## Crystals of three elements: minimum direct gaps

For this exercise I calculated the minimum direct gaps of 7 crystals of three elements with G0W0@PBE, running VASP, and collected the results in the table below. Before these calculations, I relaxed the crystal structures with a different method, LDA. The mean atomic mass column is taken from the formula, not from the calculations.

| crystal | structure | mean atomic mass (u) | minimum direct gap (eV) |
|---|---|---|---|
| ScTaO4 | P-4m2 | 48.32 | 4.3 |
| Al2InAs3 | I-4m2 | 65.59 | 2.0 |
| LaAsO4 | I4_1/amd | 46.30 | 6.7 |
| Si3GeO8 | C2/m | 23.74 | 6.9 |
| MgZnTe2 | R3m | 86.22 | 2.5 |
| CaSnO3 | R3m | 41.36 | 4.6 |
| LiInO2 | P6_3/mmc | 38.44 | 3.4 |

- No crystal in the table has a minimum direct gap above that of Si3GeO8 (6.9 eV) or below that of Al2InAs3 (2.0 eV).
- A higher mean atomic mass tends to come with a smaller minimum direct gap here, although the pattern is not strict.
- Not every pair fits. The minimum direct gap of LaAsO4 is larger than that of LiInO2 (6.7 eV against 3.4 eV), although the mean atomic mass of LaAsO4 is higher (46.30 u against 38.44 u).